The densities of states near the Fermi level of 11 crystals that contain antimony were determined by PBE calculations in FLEUR and are presented below. The mean atomic mass listed in the table is derived from the composition rather than from the calculations.

\begin{tabular}{lrrr}
\hline
crystal & structure & DOS within 0.2 eV of the Fermi level (states/eV per atom) & mean atomic mass (u) \\
\hline
Al2GaSbN4 & P3m1 & 0.437 & 38 \\
Ga2SbN & P3m1 & 0.347 & 69 \\
Mn2InNi4Sb & R-3m & 0.644 & 73 \\
Ga2SbP & P3m1 & 0.055 & 73 \\
Nb6AlSb & Pm-3 & 1.389 & 88 \\
GaInSbAs & R3m & 0.113 & 95 \\
SnSb7 & R-3 & 0.475 & 121 \\
BaSb2 & P6/mmm & 0.633 & 127 \\
Au3Pd3Sb2 & R-3m & 0.355 & 144 \\
BaAu4Sb2 & R-3m & 0.256 & 167 \\
AuBi8Sb & C222 & 0.575 & 199 \\
\hline
\end{tabular}

Among the crystals considered, Nb6AlSb has the highest density of states near the Fermi level (1.389 states/eV per atom), while Ga2SbP has the lowest (0.055 states/eV per atom). The density of states near the Fermi level and the mean atomic mass do not appear to be correlated in any systematic way for these crystals. Separating the 4 crystals that contain gallium from the rest gives mean density of states near the Fermi level values of 0.238 states/eV per atom and 0.618 states/eV per atom, respectively.